The table below lists the density of states near the Fermi level and defect formation energy of 19 point defects in crystals that contain silicon, which we calculate with PBEsol in Quantum ESPRESSO 7.5.

```
crystal      crystal structure                                                           defect  DOS within 0.4 eV of the Fermi level (states/eV per atom)  defect formation energy (eV)
TaSi4C5                   P3m1                              Si-on-Ta antisite, cell of 40 atoms                                                       0.14                        -0.491
CoNi3Si8                  Pmmm               Ni-on-Si antisite (next to 4 Ni), cell of 24 atoms                                                       0.29                         0.161
Si3C                      P3m1                 C-on-Si antisite (next to 1 C), cell of 36 atoms                                                       0.22                         0.251
CoNiSi4                 P4/mmm                              Ni-on-Co antisite, cell of 24 atoms                                                       0.17                         0.418
TaSi3C4                   P3m1                        C vacancy (site 1 of 4), cell of 31 atoms                                                       0.21                         0.593
WSiC2                   P6_3mc                                Si interstitial, cell of 33 atoms                                                       0.38                         0.966
Pt4SiGe3                    Pm                       Pt vacancy (site 1 of 4), cell of 31 atoms                                                       0.27                         1.232
NbSiC2                  P6_3mc                                Nb interstitial, cell of 33 atoms                                                       0.31                         1.429
ZrCuSi2                 P4/nmm                              Zr-on-Cu antisite, cell of 32 atoms                                                       0.35                         1.473
SiSn                       R3m                       Si vacancy (site 2 of 5), cell of 29 atoms                                                       0.23                         1.910
NbSi2                   P6_222                                     Si vacancy, cell of 26 atoms                                                       0.35                         1.946
HfTaSi2                   R-3m                                     Ta vacancy, cell of 27 atoms                                                       0.51                         1.992
W2Mo2Si5Ge3                 Pm  Ge vacancy (next to 2 Ge, 1 Mo, 3 Si and 4 W), cell of 23 atoms                                                       0.39                         2.236
ZrTi3Si8                  Amm2                       Ti vacancy (site 1 of 2), cell of 35 atoms                                                       0.27                         3.125
HfCoNiSi2                I-4m2                                     Hf vacancy, cell of 24 atoms                                                       0.64                         3.860
ZrTiSi2                 P2_1/m                                     Zr vacancy, cell of 31 atoms                                                       0.45                         3.971
ZrSi                      Cmcm                                Si interstitial, cell of 25 atoms                                                       0.36                         4.023
WSiGe                     Cmmm       Si-on-W antisite (next to 4 Ge and 6 Si), cell of 36 atoms                                                       0.28                         4.059
BaSi2                   P6/mmm                                Si interstitial, cell of 37 atoms                                                       0.52                         4.102
```

The defect formation energy and the density of states near the Fermi level largely go together: a higher defect formation energy usually comes with a higher density of states near the Fermi level. An exception is the Ti vacancy in ZrTi3Si8: its defect formation energy of 3.125 eV is higher than that of the Si interstitial in WSiC2 (0.966 eV), while its density of states near the Fermi level of 0.27 states/eV per atom is lower than that of the Si interstitial in WSiC2 (0.38 states/eV per atom). The Si-on-W antisite in WSiGe and the Ta vacancy in HfTaSi2 form a further exception: the Si-on-W antisite in WSiGe has the higher defect formation energy (4.059 eV against 1.992 eV), yet its density of states near the Fermi level of 0.28 states/eV per atom is lower than the 0.51 states/eV per atom of the Ta vacancy in HfTaSi2. The density of states near the Fermi level ranges from 0.14 states/eV per atom for the Si-on-Ta antisite in TaSi4C5 to 0.64 states/eV per atom for the Hf vacancy in HfCoNiSi2. The Si-on-W antisite in WSiGe and the Si interstitial in BaSi2 have nearly the same defect formation energy, 4.059 eV and 4.102 eV, but their density of states near the Fermi level differs clearly: 0.28 states/eV per atom against 0.52 states/eV per atom.

Only neutral defects appear, and the reference for exchanged atoms is the pure elements.